Table of distance to the site's neighbours and change in volume per atom for point defects in crystals that contain germanium

The distance to the site's neighbours and change in volume per atom of 6 point defects in crystals that contain germanium are given below. These values come from calculations with PBEsol in VASP.

| crystal | crystal structure | defect | mean distance to neighbours (Å) | change in volume (%) |
|---|---|---|---|---|
| Si4GeC5 | Imm2 | 25% B | 1.726 | −6.90 |
| SiGe2C | Cm | 12.5% Ga | 2.230 | −1.01 |
| CoNiSiGe | Pmm2 | 25% Cu | 2.436 | 1.27 |
| Si5Ge2Sn3 | R3m | 6.67% P | 2.449 | −0.17 |
| Si3Ge4Sn | Amm2 | 12.5% Sb, +2.4% biaxial strain in the (001) plane | 2.669 | 1.92 |
| Ge4Te3S | Pm | 16.7% Bi | 2.988 | 0.67 |

For Si3Ge4Sn with 12.5% Sb the change in volume per atom is 1.92 %, the largest value in the table. For Si4GeC5 with 25% B it is −6.90 %, the smallest value. A tendency appears when we sort by the change in volume per atom. As the change in volume per atom becomes larger, the distance to the site's neighbours mostly becomes larger. An example against the trend is CoNiSiGe with 25% Cu compared with Si5Ge2Sn3 with 6.67% P. With 1.27 % against −0.17 %, CoNiSiGe with 25% Cu has the larger change in volume per atom. Its distance to the site's neighbours, however, is smaller: 2.436 Å against 2.449 Å.